# Calculated work function and density of states near the Fermi level for films that contain platinum

This covers 9 films that contain platinum. The work function and density of states near the Fermi level in the table were all obtained from SCAN calculations in GPAW. The atomic positions and cells were relaxed with PBE first, and the calculations here were run on those structures.

| crystal | crystal structure | film | work function (eV) | DOS within 0.2 eV of the Fermi level (states/eV per atom) |
|---|---|---|---|---|
| PtRh(111) | – | 9 Å, Pt at the surface | 5.60 | 1.5 |
| Pt5Re2Mo3(100) | – | 11 Å, Re at the surface | 5.49 | 0.7 |
| PtMo(100) | – | 11 Å, Mo at the surface | 5.21 | 0.8 |
| Zr3Pt2Si5(010) | – | 10 Å, Pt at the surface | 5.18 | 0.4 |
| PtW2Si2Ge(110) | – | 9 Å, Pt at the surface | 5.10 | 0.6 |
| Al2NiPt(100) | Pmn2_1 | 8.3 Å | 4.90 | 0.4 |
| TiAl3Pt(001) | – | 10 Å, Pt at the surface | 4.89 | 0.7 |
| ZrPtGe2(100) | Pmn2_1 | 8.2 Å | 4.20 | 0.5 |
| BaPtGe(001) | P2_13 | 13.7 Å | 3.00 | 0.4 |

Going up in work function, the density of states near the Fermi level mostly goes up as well: a larger work function tends to come with a higher density of states near the Fermi level. Zr3Pt2Si5(010) doesn't fit that tendency. Its work function is larger than that of TiAl3Pt(001) (5.18 eV against 4.89 eV), yet its density of states near the Fermi level is lower (0.4 states/eV per atom against 0.7 states/eV per atom).